## Crystals that contain thallium: calculated band gap, effective electron mass, formation energy and volume per atom

Using SIESTA with AM05, we calculated the band gap, effective electron mass, formation energy and volume per atom of 10 crystals that contain thallium, and the results are collected in the table. Some of these crystals exist only on paper. Calculations of this kind cannot show whether all of them can be made.

```json
[
  {"crystal": "KTlSnF6", "structure": "P3m1", "band gap (eV)": 4.3, "electron mass (mₑ)": 1.270, "formation energy (eV/atom)": -2.454, "volume per atom (Å³)": 17.05},
  {"crystal": "TiTlAsSe5", "structure": "P-1", "band gap (eV)": 0.6, "electron mass (mₑ)": 0.707, "formation energy (eV/atom)": -0.498, "volume per atom (Å³)": 29.27},
  {"crystal": "TlBiTeSe", "structure": "C2/m", "band gap (eV)": 0.3, "electron mass (mₑ)": 0.101, "formation energy (eV/atom)": -0.384, "volume per atom (Å³)": 32.22},
  {"crystal": "Tl2BiAsCl8", "structure": "Immm", "band gap (eV)": 1.3, "electron mass (mₑ)": 0.480, "formation energy (eV/atom)": -0.912, "volume per atom (Å³)": 33.37},
  {"crystal": "CsTl3Pb4Br12", "structure": "Pm", "band gap (eV)": 2.7, "electron mass (mₑ)": 0.462, "formation energy (eV/atom)": -1.119, "volume per atom (Å³)": 36.87},
  {"crystal": "CsTlPb2Br6", "structure": "Pmn2_1", "band gap (eV)": 2.7, "electron mass (mₑ)": 0.568, "formation energy (eV/atom)": -1.241, "volume per atom (Å³)": 37.16},
  {"crystal": "Cs3TlPb4Br12", "structure": "Pm", "band gap (eV)": 2.8, "electron mass (mₑ)": 0.609, "formation energy (eV/atom)": -1.364, "volume per atom (Å³)": 38.17},
  {"crystal": "TlPbI3", "structure": "Cmcm", "band gap (eV)": 2.0, "electron mass (mₑ)": 0.329, "formation energy (eV/atom)": -0.924, "volume per atom (Å³)": 40.54},
  {"crystal": "SrTl2PbI6", "structure": "C2/m", "band gap (eV)": 2.3, "electron mass (mₑ)": 0.347, "formation energy (eV/atom)": -1.252, "volume per atom (Å³)": 41.20},
  {"crystal": "SrTlI3", "structure": "Cmcm", "band gap (eV)": 3.4, "electron mass (mₑ)": 0.479, "formation energy (eV/atom)": -1.582, "volume per atom (Å³)": 41.78}
]
```

In general, a larger band gap goes with a lower formation energy in this table. CsTl3Pb4Br12 and SrTl2PbI6 run against this tendency: CsTl3Pb4Br12 has the larger band gap of the two (2.7 eV against 2.3 eV), yet its formation energy is higher (−1.119 eV/atom against −1.252 eV/atom).